**Change in volume per atom, density of states near the Fermi level and distance to the site's neighbours of point defects in crystals that contain germanium**

The following table gathers 8 point defects in crystals that contain germanium, together with their change in volume per atom, density of states near the Fermi level and distance to the site's neighbours as calculated at the PBEsol level in GPAW.

| crystal | crystal structure | defect | change in volume (%) | DOS within 0.4 eV of the Fermi level (states/eV per atom) | mean distance to neighbours (Å) |
|---|---|---|---|---|---|
| Ge | diamond | 3.12% B | −3.2 | 0.105 | 2.13 |
| Ge5Sn | Imm2 | 4% As, +1.6% biaxial strain in the (100) plane | 0.4 | 0.133 | 2.60 |
| Si2Ge3Pb | Cm | 25% Al | 1.1 | 0.190 | 2.48 |
| Si7Ge | R3 | As-doped, −1.5% biaxial strain in the (0001) plane, cell of 32 atoms | 0.2 | 0.196 | 2.44 |
| SiGeSn2 | Pmm2 | 25% As | −3.3 | 0.338 | 2.61 |
| Cu3Ge | P-6m2 | 3.7% Fe | 0.1 | 0.368 | 2.60 |
| Pt3Ge2 | Cmcm | 25% Bi | 6.9 | 0.372 | 2.76 |
| SrPd2Ge2 | I4/mmm | Ta-doped, cell of 25 atoms | −4.1 | 0.543 | 3.35 |

The density of states near the Fermi level and the change in volume per atom do not appear to be related in any clear way for these crystals. Although the density of states near the Fermi level of Cu3Ge with 3.7% Fe (0.368 states/eV per atom) is close to that of Pt3Ge2 with 25% Bi (0.372 states/eV per atom), the change in volume per atom is 0.1 % for Cu3Ge with 3.7% Fe and 6.9 % for Pt3Ge2 with 25% Bi. Of all the crystals here, Pt3Ge2 with 25% Bi has the largest change in volume per atom (6.9 %), while Ta-doped SrPd2Ge2 has the smallest (−4.1 %).